### Films with (11-20) faces: minimum direct gap, electron affinity and ionisation energy

This table lists the minimum direct gap, electron affinity and ionisation energy of 9 films with (11-20) faces. All values were calculated with PBE+D3(BJ) in CP2K 2026.2. Before these calculations, all structures had been relaxed with LDA.

```
crystal,crystal structure,film,minimum direct gap (eV),electron affinity (eV),ionisation energy (eV)
La2AlGaO6(11-20),R-3,10.8 Å,3.44,2.81,6.245
ZnTe(11-20),wurtzite,6.4 Å,2.37,3.25,5.196
Hg2TeSe(11-20),P3m1,4.4 Å,1.62,3.57,5.190
Cd2TeS(11-20),P3m1,6.5 Å,1.94,3.61,5.547
GaInSb2(11-20),R3m,8.9 Å,0.99,3.87,4.559
LiBSe2(11-20),P3m1,5.3 Å,1.21,4.01,5.043
ZnSiN2(11-20),R3m,7.6 Å,1.22,4.23,5.445
Al4C3(11-20),R-3m,5.0 Å,0.38,4.30,4.504
Hg3TeS2(11-20),P3m1,8.5 Å,0.74,4.38,5.130
```

Of the crystals listed, La2AlGaO6(11-20) has the highest ionisation energy (6.245 eV) and Al4C3(11-20) the lowest (4.504 eV). As a rule, the minimum direct gap is larger where the ionisation energy is higher. This is a tendency, not a strict law. Cd2TeS(11-20) and ZnTe(11-20) are an example where the tendency fails: the ionisation energy of Cd2TeS(11-20) is higher (5.547 eV against 5.196 eV), and still its minimum direct gap, 1.94 eV, is smaller than the 2.37 eV found for ZnTe(11-20). Compare ZnTe(11-20) and Hg3TeS2(11-20). Their ionisation energies, 5.196 eV and 5.130 eV, are close, while their minimum direct gaps are not: 2.37 eV for ZnTe(11-20), 0.74 eV for Hg3TeS2(11-20).